The table gives calculated values of the ionisation energy, minimum direct gap and electron affinity for 11 films with (11-20) faces that contain sulfur. The calculations were done in Quantum ESPRESSO 7.5 with LDA. For the relaxation of the crystal structures, PBE was used, a different method from the one behind these values.

```
crystal,crystal structure,film,ionisation energy (eV),minimum direct gap (eV),electron affinity (eV)
Hg2SeS(11-20),P3m1,8.7 Å,5.85,0.76,5.09
Pb2SeS(11-20),R-3m,8.6 Å,4.97,1.25,3.81
Cd2SeS(11-20),R3m,6.4 Å,5.99,1.42,4.57
Zn4CdTe2S3(11-20),R3m,8.3 Å,5.76,1.55,4.23
CdS(11-20),wurtzite,8.4 Å,6.34,1.64,4.70
Cd2TeS(11-20),–,"8 Å, Te at the surface",5.87,1.64,4.23
ZnBeTeS(11-20),R3m,7.8 Å,5.55,1.96,3.69
Ba2SO(11-20),P3m1,4.6 Å,4.04,2.14,1.95
Zn2SeS(11-20),P3m1,7.9 Å,6.25,2.16,4.09
Mg2SeS(11-20),R3m,8.3 Å,6.45,2.77,3.73
Li4SeS(11-20),R-3m,10.4 Å,5.48,2.98,2.50
```

Of the crystals in the table, Hg2SeS(11-20) has the largest electron affinity, at 5.09 eV, and Ba2SO(11-20) has the smallest electron affinity, at 1.95 eV. On the whole, the electron affinity tends to be smaller where the minimum direct gap is larger. An exception is CdS(11-20): its minimum direct gap is larger than that of Pb2SeS(11-20) (1.64 eV against 1.25 eV), yet its electron affinity is larger (4.70 eV against 3.81 eV). The electron affinity of Ba2SO(11-20) is 1.95 eV and that of Zn2SeS(11-20) is 4.09 eV, a clear difference, even though their minimum direct gap is nearly the same (2.14 eV and 2.16 eV). If the table is split, the 4 crystals that contain cadmium give a mean electron affinity of 4.43 eV, and the remaining crystals give 3.55 eV.